Table of density and volume per atom for crystals that contain germanium

The table below lists the density and volume per atom of 12 crystals that contain germanium, calculated with MACE-MPA-0 in MACE 0.3.16. The mean atomic mass follows from the formula, so it is not a calculated result.

\begin{tabular}{lrrrr}
\hline
crystal & structure & density (g/cm³) & mean atomic mass (u) & volume per atom (Å³) \\
\hline
TiGe & zinc blende & 3.88 & 60 & 25.783 \\
CeCu2Ge2 & I4/mmm & 7.75 & 82 & 17.668 \\
Si2GeN4 & R3m & 4.89 & 26 & 8.957 \\
Ge2TeSe & Pm & 5.58 & 88 & 26.152 \\
SiGe7 & Pmm2 & 4.84 & 67 & 23.014 \\
Ge3Sn & P2\_1/m & 5.30 & 84 & 26.386 \\
Ru2W2Si7Ge & Pm & 8.65 & 70 & 13.426 \\
Zr2GeO6 & C222 & 2.81 & 39 & 23.067 \\
ZnGeN2 & Pna2\_1 & 5.82 & 42 & 11.842 \\
GeSnO4 & P2/c & 6.50 & 43 & 10.877 \\
CaCu2GeTe4 & I-42m & 5.01 & 94 & 31.053 \\
Si5GeN8 & F-43m & 4.43 & 23 & 8.711 \\
\hline
\end{tabular}

- The mean atomic mass and the volume per atom tend to rise together: a higher mean atomic mass usually comes with a larger volume per atom.
- CeCu2Ge2 goes against this trend. Its mean atomic mass is higher than that of TiGe, 82 u against 60 u. Yet its volume per atom is smaller, 17.668 Å³ against 25.783 Å³.
- A further case of this kind is Ru2W2Si7Ge compared with Zr2GeO6. Although Ru2W2Si7Ge has the higher mean atomic mass of the two, at 70 u against 39 u, its volume per atom is smaller, at 13.426 Å³ against 23.067 Å³.
- Among these crystals, CaCu2GeTe4 has the largest volume per atom, at 31.053 Å³, and Si5GeN8 the smallest, at 8.711 Å³.
- The 3 crystals that contain nitrogen have a mean volume per atom of 9.837 Å³, and the others one of 21.936 Å³.